### Calculated net spin moment per atom and density of states near the Fermi level of films that contain titanium

Listed here are the net spin moment per atom and density of states near the Fermi level of 6 films that contain titanium. Each value was computed with WC in Quantum ESPRESSO. The crystal structures used here were relaxed beforehand with PBEsol.

```
crystal          crystal structure                     film  net moment per atom (μB)  DOS within 0.2 eV of the Fermi level (states/eV per atom)
ZrTiCo(001)                      –  10 Å, Zr at the surface                     0.531                                                       1.11
Cs2TiPCl(11-20)              P-6m2                    8.5 Å                     0.193                                                       0.49
TiN(11-20)                 WC type                   10.1 Å                     0.005                                                       0.70
Ti2Co(001)                       –  10 Å, Ti at the surface                     0.000                                                       1.38
TiVCo(001)                       –   10 Å, V at the surface                     0.000                                                       1.82
TiNbCo(001)                      –  10 Å, Nb at the surface                     0.000                                                       1.86
```

Crystals with a higher density of states near the Fermi level mostly have a smaller net spin moment per atom. Not every pair fits. For ZrTiCo(001) the density of states near the Fermi level is 1.11 states/eV per atom, for Cs2TiPCl(11-20) it is 0.49 states/eV per atom, so ZrTiCo(001) has the higher density of states near the Fermi level. Its net spin moment per atom, 0.531 μB, is still larger than that of Cs2TiPCl(11-20), 0.193 μB.